**Bulk modulus and longitudinal speed of sound: calculated values for crystals that contain oxygen**

Below are the bulk modulus and longitudinal speed of sound of 17 crystals that contain oxygen. Each value was computed with rigid-ion Morse in LAMMPS.

```
crystal                    bulk modulus (GPa)  longitudinal speed of sound (km/s)
BaSr2Ge3O9 (P4/mmm)                    195.99                                7.17
Sr2SiGeO6 (Pmma)                       207.18                                7.72
Mg4ZrGeO8 (C2/m)                       150.66                                7.62
SnO2 (I4_1/amd)                        168.04                                6.39
ScAlO3 (cubic perovskite)              185.99                                9.12
SiGeSn2O8 (P2_1)                       247.66                                8.26
SrO (P6_3/mmc)                          56.82                                4.28
Zr2TiSiO8 (C2/m)                       265.72                                9.40
SiGe2SnO8 (Pmmm)                       268.51                                8.69
Si3GeO8 (Cmmm)                         295.53                               10.40
BaMgMnO3 (Imm2)                         96.44                                5.47
Sr2CaTi2O7 (I4mm)                      142.05                                7.16
Sc2ZrO5 (Cmc2_1)                       178.06                                8.38
ScAlO3 (Imma)                          213.36                                9.13
Ba3ZrSn2O9 (P-3m1)                     161.34                                6.48
Zn4SiGeO8 (I-4)                        137.01                                6.22
Si3Sn2O10 (Imm2)                        50.46                                6.13
```

Of the crystals listed, Si3GeO8 has the highest bulk modulus, 295.53 GPa, and Si3Sn2O10 has the lowest, 50.46 GPa. There is a general tendency for the longitudinal speed of sound to be higher where the bulk modulus is higher.

The tendency does not hold for SiGeSn2O8 and ScAlO3 (cubic perovskite). The bulk modulus of SiGeSn2O8, 247.66 GPa, is higher than that of ScAlO3 (cubic perovskite), 185.99 GPa, but its longitudinal speed of sound, 8.26 km/s, is lower than the 9.12 km/s of ScAlO3 (cubic perovskite). The tendency is also broken by BaSr2Ge3O9 and Sc2ZrO5. Although the bulk modulus of BaSr2Ge3O9 is higher, at 195.99 GPa against 178.06 GPa, its longitudinal speed of sound of 7.17 km/s is lower than the 8.38 km/s of Sc2ZrO5. Averaged over the 7 crystals that contain germanium, the bulk modulus is 214.65 GPa, compared with 151.83 GPa for the rest.